## Crystals that contain nitrogen: Poisson's ratio, elastic constant C44 and transverse speed of sound

The Poisson's ratio, elastic constant C44 and transverse speed of sound of 11 crystals that contain nitrogen in this table come from PET-OMat-S calculations in UPET.

| crystal | structure | Poisson's ratio | C44 (GPa) | transverse speed of sound (km/s) |
|---|---|---|---|---|
| ZrNb2CN2 | P3m1 | 0.2809 | 172.99 | 4.2 |
| Ta3NbV2N6 | P-6 | 0.2788 | 162.43 | 3.8 |
| ZnBeGe2N4 | I-4 | 0.2289 | 154.37 | 4.6 |
| Zr5CN4 | R-3m | 0.2537 | 153.76 | 4.4 |
| Y2Sc4AlN7 | R3m | 0.2261 | 121.59 | 5.1 |
| TiNbCr2N2 | P4mm | 0.2643 | 115.74 | 4.6 |
| Hf2CrN3 | I4/mmm | 0.2678 | 96.14 | 3.4 |
| Hf2Ti2NbN5 | I4mm | 0.2914 | 85.22 | 3.7 |
| Al2GaAsN2 | I-4m2 | 0.3037 | 80.98 | 3.5 |
| ZrMoN2 | P4/mmm | 0.3501 | 45.83 | 3.4 |
| V3CdN | Pm-3m | 0.3711 | 42.75 | 2.7 |

Where the Poisson's ratio is higher, the transverse speed of sound is usually lower. An exception: Hf2Ti2NbN5 has a higher Poisson's ratio than Hf2CrN3 (0.2914 against 0.2678), while its transverse speed of sound is higher (3.7 km/s against 3.4 km/s). Poisson's ratio ranges from 0.2261 for Y2Sc4AlN7 to 0.3711 for V3CdN. A similar Poisson's ratio need not mean a similar transverse speed of sound. TiNbCr2N2 has 0.2643 and 4.6 km/s, Hf2CrN3 has 0.2678 and 3.4 km/s.

Some of these crystals exist only on paper. Calculations like these do not tell whether all of them can be made.